Calculated band gap, density and mean nearest-neighbour distance of crystals that contain gallium

I ran PBE+D3(BJ) calculations in VASP 6.6.1 for 11 crystals that contain gallium, and the table gives the resulting band gap, density and mean nearest-neighbour distance.

```
crystal              band gap (eV)  density (g/cm³)  mean nearest-neighbour distance (Å)
HfGa2CdO6 (P-3m1)            1.165              7.3                                 1.98
GaH3O3 (P2_1/c)              4.056              3.6                                 1.13
Ga4As3P (P-43m)              0.737              5.0                                 2.41
GaH4NF4 (I4/mcm)             5.238              3.0                                 1.46
GaTlSeS (P-3m1)              0.000              6.2                                 2.54
Al2GaBN4 (Cm)                2.958              4.2                                 1.75
Al2GaB3P3N3 (P-62m)          0.187              2.8                                 1.83
GaTe (P6_3/mmc)              0.000              5.5                                 2.56
Ga4In4Se7S (P3m1)            0.466              5.2                                 2.55
Mg10GaBi (C2)                0.000              3.3                                 3.05
GaAsSe2S2 (P2/m)             0.000              5.1                                 2.49
```

Of the crystals listed, 3 contain nitrogen. Their mean band gap is 2.794 eV, while the others have a mean of 0.803 eV. As a rule, though not without exceptions, a larger band gap goes together with a smaller mean nearest-neighbour distance in this table. One departure from the trend: Ga4As3P has a larger band gap than Al2GaB3P3N3 (0.737 eV versus 0.187 eV), while its mean nearest-neighbour distance is larger (2.41 Å versus 1.83 Å).